Calculated values of density of states near the Fermi level, distance to the site's neighbours, substitution energy and change in volume per atom for point defects in crystals that contain silicon

We calculate the density of states near the Fermi level, distance to the site's neighbours, substitution energy and change in volume per atom of 14 point defects in crystals that contain silicon with PBEsol in the unnamed code, and the table below gives the results.

| crystal | crystal structure | defect | DOS within 0.4 eV of the Fermi level (states/eV per atom) | mean distance to neighbours (Å) | substitution energy (eV) | change in volume (%) |
|---|---|---|---|---|---|---|
| Zr5Si3 | P6_3/mcm | As-doped, cell of 32 atoms | 0.5 | 2.922 | −0.6 | 0.034 |
| Pd2SiGe | Pmc2_1 | Ga-doped, cell of 32 atoms | 0.3 | 2.661 | −0.3 | 0.279 |
| Nb6AlSiC4 | P-6m2 | B-doped, cell of 48 atoms | 0.4 | 2.234 | 0.0 | 0.330 |
| CoCuSi2 | Pmc2_1 | Ni-doped, cell of 32 atoms | 0.3 | 2.331 | 0.3 | 0.284 |
| RuSi | CsCl type | Mn-doped, cell of 32 atoms | 0.2 | 2.449 | 0.4 | −1.015 |
| BaPtSi3 | I4mm | Ir-doped, cell of 25 atoms | 0.3 | 2.407 | 0.4 | −0.261 |
| CrSi2 | I4/mmm | Ta-doped, cell of 27 atoms | 0.2 | 2.558 | 0.7 | 3.032 |
| Pt2SiGe | Pmc2_1 | As-doped, cell of 32 atoms | 0.3 | 2.680 | 0.8 | 0.462 |
| Mo5Si3 | I4/mcm | Ga-doped, cell of 32 atoms | 0.6 | 2.589 | 0.8 | 0.521 |
| W2MoSi4Ge2 | Cm | Zn-doped, cell of 27 atoms | 0.2 | 2.647 | 1.1 | 0.474 |
| PdPt3Si4 | Pm | As-doped, cell of 32 atoms | 0.3 | 2.669 | 1.2 | 1.061 |
| Nb5Si3 | P6_3/mcm | Al-doped, cell of 32 atoms | 0.7 | 2.801 | 1.3 | 0.616 |
| PtSi | Pnma | Bi-doped, cell of 32 atoms | 0.3 | 2.891 | 5.1 | 4.341 |
| WSi2 | I4/mmm | Sb-doped, cell of 48 atoms | 0.3 | 2.756 | 7.0 | 2.338 |

Sb-doped WSi2 has the highest substitution energy in the table, 7.0 eV, and As-doped Zr5Si3 has the lowest substitution energy, −0.6 eV. The change in volume per atom tends to rise with the substitution energy: where the substitution energy is higher, the change in volume per atom is mostly larger too. The tendency does not hold for Mn-doped RuSi and Ga-doped Pd2SiGe. Although Mn-doped RuSi has the higher substitution energy of the two, 0.4 eV against −0.3 eV, its change in volume per atom of −1.015 % is smaller than the 0.279 % of Ga-doped Pd2SiGe.